Table of mean nearest-neighbour distance, elastic constant C11 and elastic constant C12 for crystals of space group P-3m1 that contain carbon

For 9 crystals of space group P-3m1 that contain carbon, the mean nearest-neighbour distance, elastic constant C11 and elastic constant C12 were calculated with r2SCAN using the unnamed plane-wave code, and the results are collected below.

```
crystal   mean nearest-neighbour distance (Å)  C11 (GPa)  C12 (GPa)
HfTa2C3                                2.2488     598.80      143.1
Zr2HfCN2                               2.2706     476.27      128.5
Hf2TiC2N                               2.2436     524.41      127.0
Zr2BC                                  2.3933     310.31      119.7
Hf2PC                                  2.4115     331.44      111.5
Na2PdC2                                1.9485      50.07       22.1
K2PdC2                                 2.1033      39.92       18.4
Rb2PdC2                                2.1657      36.80       18.2
Cs2PdC2                                2.2363      33.54       17.9
```

- Crystals with a higher elastic constant C11 tend to have a higher elastic constant C12 as well.
- Hf2TiC2N runs against this trend: its elastic constant C11 is higher than that of Zr2HfCN2 (524.41 GPa against 476.27 GPa), yet its elastic constant C12 is lower (127.0 GPa against 128.5 GPa).
- Of all entries, HfTa2C3 has the highest elastic constant C11, at 598.80 GPa, and Cs2PdC2 the lowest elastic constant C11, at 33.54 GPa.
- Grouping the crystals by whether they contain palladium gives a mean elastic constant C11 of 40.08 GPa for the 4 that do and 448.25 GPa for the others.